## Calculated maximum atomic spin moment, degree of spin polarisation near the Fermi level and density of states near the Fermi level for crystals of four elements

The maximum atomic spin moment, degree of spin polarisation near the Fermi level and density of states near the Fermi level in this table come from revPBE calculations in GPAW 26.7.0 and cover 10 crystals of four elements. All structures come from an earlier relaxation with PBE. Mean atomic masses are not from the calculations but from the formulas.

\begin{tabular}{lrrrr}
\hline
crystal & max. spin moment of an atom (μB) & degree of spin polarisation (\%) & mean atomic mass (u) & DOS within 0.2 eV of the Fermi level (states/eV per atom) \\
\hline
Mn2NiAuAs2 (R3m) & 3.955 & 69 & 86 & 0.2 \\
Mn2NiAuSb2 (R3m) & 3.973 & 58 & 102 & 0.2 \\
Mn2NiAuBi2 (R3m) & 4.015 & 57 & 131 & 0.2 \\
AlCdCoRu (P4mm) & 0.915 & 48 & 75 & 1.0 \\
Mn6GaInC2 (P4/mmm) & 2.549 & 41 & 54 & 0.7 \\
Ba2TaRuO6 (P4/mmm) & 0.754 & 38 & 65 & 0.3 \\
Co2Ni2PtSi3 (Pm) & 0.872 & 18 & 64 & 0.7 \\
AlCoRuSn (P4mm) & 0.520 & 12 & 76 & 0.3 \\
Mn2NiAuPb2 (R3m) & 3.886 & 4 & 130 & 0.5 \\
TiSiSnC (Pmm2) & 0.701 & 1 & 52 & 0.6 \\
\hline
\end{tabular}

Degree of spin polarisation near the Fermi level ranges from 1 % for TiSiSnC up to 69 % for Mn2NiAuAs2. Where the degree of spin polarisation near the Fermi level is higher, the maximum atomic spin moment is usually larger too. One case against the trend: for Ba2TaRuO6 the degree of spin polarisation near the Fermi level is 38 % and the maximum atomic spin moment is 0.754 μB, for Mn2NiAuPb2 the degree of spin polarisation near the Fermi level is 4 % and the maximum atomic spin moment is 3.886 μB. The higher degree of spin polarisation near the Fermi level here comes with the smaller maximum atomic spin moment. Down the group, the degree of spin polarisation near the Fermi level falls each time: Mn2NiAuAs2 69 %, Mn2NiAuSb2 58 %, Mn2NiAuBi2 57 %. Averaged over the 5 crystals that contain manganese, the degree of spin polarisation near the Fermi level is 46 %, against 23 % for the rest.